## Computed minimum optical phonon frequency, mean nearest-neighbour distance and shear modulus across crystals of four elements

The table lists the minimum optical phonon frequency, mean nearest-neighbour distance and shear modulus of 11 crystals of four elements, calculated with PET-MAD-S 1.6 in UPET 0.3.1.

```json
[
  {"crystal": "SiGePb2O8", "structure": "C2/m", "min. optical phonon at Γ (cm⁻¹)": 75, "mean nearest-neighbour distance (Å)": 1.8766, "shear modulus (GPa)": 80.9},
  {"crystal": "ZrHfNb2N4", "structure": "P-6m2", "min. optical phonon at Γ (cm⁻¹)": 103, "mean nearest-neighbour distance (Å)": 2.2307, "shear modulus (GPa)": 178.2},
  {"crystal": "Ga3In2As4N", "structure": "R3m", "min. optical phonon at Γ (cm⁻¹)": 38, "mean nearest-neighbour distance (Å)": 2.3443, "shear modulus (GPa)": 37.0},
  {"crystal": "Y6ScInN8", "structure": "C2/m", "min. optical phonon at Γ (cm⁻¹)": 91, "mean nearest-neighbour distance (Å)": 2.3879, "shear modulus (GPa)": 109.7},
  {"crystal": "HfTi3As3C", "structure": "R3m", "min. optical phonon at Γ (cm⁻¹)": 87, "mean nearest-neighbour distance (Å)": 2.4601, "shear modulus (GPa)": 77.8},
  {"crystal": "Al3Ga2Sb2As3", "structure": "R3m", "min. optical phonon at Γ (cm⁻¹)": 40, "mean nearest-neighbour distance (Å)": 2.5085, "shear modulus (GPa)": 34.9},
  {"crystal": "AlGa2BiAs2", "structure": "I-4m2", "min. optical phonon at Γ (cm⁻¹)": 61, "mean nearest-neighbour distance (Å)": 2.5254, "shear modulus (GPa)": 35.8},
  {"crystal": "ZrHfSiGe", "structure": "Pm", "min. optical phonon at Γ (cm⁻¹)": 99, "mean nearest-neighbour distance (Å)": 2.6198, "shear modulus (GPa)": 76.5},
  {"crystal": "AlIn3Sb3As", "structure": "R3m", "min. optical phonon at Γ (cm⁻¹)": 40, "mean nearest-neighbour distance (Å)": 2.6391, "shear modulus (GPa)": 22.2},
  {"crystal": "Ca4ScNbSe8", "structure": "C2/m", "min. optical phonon at Γ (cm⁻¹)": -159, "mean nearest-neighbour distance (Å)": 2.6755, "shear modulus (GPa)": 19.0},
  {"crystal": "AlInCdTe4", "structure": "I-4", "min. optical phonon at Γ (cm⁻¹)": 50, "mean nearest-neighbour distance (Å)": 2.6930, "shear modulus (GPa)": 16.0}
]
```

AlInCdTe4 has the largest mean nearest-neighbour distance, 2.6930 Å, while SiGePb2O8 has the smallest, 1.8766 Å. In most pairs, the crystal with the higher shear modulus has the smaller mean nearest-neighbour distance. Compare HfTi3As3C with Ga3In2As4N: the shear modulus is 77.8 GPa against 37.0 GPa, while the mean nearest-neighbour distance is 2.4601 Å against 2.3443 Å, so HfTi3As3C has the larger mean nearest-neighbour distance despite the higher shear modulus. Negative values in the phonon table denote imaginary frequencies. They show that the structure is not stable in this form.